# Longitudinal speed of sound, maximum zone-centre phonon frequency without LO shift, Young's modulus and transverse speed of sound across crystals of space group Amm2

For 10 crystals of space group Amm2, the table gives the longitudinal speed of sound, maximum zone-centre phonon frequency without LO shift, Young's modulus and transverse speed of sound as calculated with PET-MAD-S 1.6 in UPET.

```
crystal     longitudinal speed of sound (km/s)  max. phonon at Γ, no LO shift (cm⁻¹)  Young's modulus (GPa)  transverse speed of sound (km/s)
Ca2AgPb                                    3.3                                178.51                   50.6                              1.89
AgRu5WMo                                   5.6                                248.72                  299.8                              2.98
Al4Sb3As                                   4.8                                345.79                   73.8                              2.66
Al2Ga2SbP3                                 5.7                                408.92                   99.8                              3.24
SrLaAuSi3                                  4.5                                425.59                   97.3                              2.50
TiWSi4                                     6.4                                434.99                  237.1                              3.70
ZrTi2NbSi8                                 7.4                                457.34                  223.6                              4.43
Ti3VSi8                                    8.0                                478.33                  245.5                              4.93
GeSn4C3                                    4.9                                574.50                  117.9                              2.65
VAlPb2O6                                   4.7                                782.67                  145.8                              2.62
```

In most cases, a crystal with a higher Young's modulus also has a higher longitudinal speed of sound. One exception is AgRu5WMo compared with ZrTi2NbSi8: a higher Young's modulus (299.8 GPa against 223.6 GPa), but a lower longitudinal speed of sound (5.6 km/s against 7.4 km/s). Of the crystals, 3 contain titanium. Their mean Young's modulus is 235.4 GPa, against 126.4 GPa for the others.